**Point defects in crystals that contain rhenium: calculated change in volume per atom and density of states near the Fermi level**

Using VASP with PBEsol, change in volume per atom and density of states near the Fermi level were calculated for 9 point defects in crystals that contain rhenium. The table gives the results.

```
crystal    crystal structure                      defect  change in volume (%)  DOS within 0.4 eV of the Fermi level (states/eV per atom)
RuReB4                 P-6m2  Mn-doped, cell of 24 atoms                 −1.55                                                       0.21
ReW3O12               P4/mmm   H-doped, cell of 32 atoms                 −0.38                                                       0.15
ReSi                   P2_13  Ru-doped, cell of 32 atoms                 −0.25                                                       0.59
ReMoTe2S2               Imm2   P-doped, cell of 24 atoms                 −0.16                                                       0.46
MgTaZnRe               F-43m  Mo-doped, cell of 32 atoms                  0.46                                                       0.57
Re2MoO9                 Cmmm   N-doped, cell of 24 atoms                  0.55                                                       0.23
ReTe2                   Pa-3                    6.25% Bi                  0.69                                                       1.01
ReW2O9                 P-3m1                      25% Ta                  1.30                                                       0.11
Re3MoO12                Pmmm  Nb-doped, cell of 32 atoms                  1.40                                                       0.17
```

No clear relation between change in volume per atom and density of states near the Fermi level shows up in this table. At 1.40 %, the change in volume per atom of Nb-doped Re3MoO12 is the largest in the set, while Mn-doped RuReB4 sits at the bottom with −1.55 %.